Calculated refractive index at 589 nm with excitons and exciton binding energy for crystals that contain titanium

Listed are 9 crystals that contain titanium with their refractive index at 589 nm with excitons and exciton binding energy, as calculated in VASP with HSE06+BSE. The crystal structures had been relaxed with r2SCAN beforehand.

```
crystal     structure  refractive index at 589 nm, with excitons  binding energy of the lowest direct exciton (eV)
Sc2TiSnO7          Cm                                      2.097                                             1.485
Sr6TiO8         Fm-3m                                      2.002                                             1.437
SrTiO3            R-3                                      2.184                                             1.045
TiO2            Fd-3m                                      1.967                                             1.030
Hf3TiO8          Immm                                      2.229                                             0.721
Ba3TiSn2O9      P-3m1                                      2.261                                             0.605
HfTi3O8          C222                                      2.427                                             0.502
TiZnO3            R-3                                      2.418                                             0.425
Ti2SnPbO6        I4mm                                      2.603                                             0.419
```

- A tendency showed between refractive index at 589 nm with excitons and exciton binding energy: as one rose, the other mostly fell.
- The comparison of Sc2TiSnO7 with TiO2 ran the other way. With 2.097 against 1.967, Sc2TiSnO7 had the higher refractive index at 589 nm with excitons, yet its exciton binding energy of 1.485 eV was larger than the 1.030 eV of TiO2.
- Of the crystals listed, Ti2SnPbO6 had the highest refractive index at 589 nm with excitons, 2.603, and TiO2 the lowest refractive index at 589 nm with excitons, 1.967.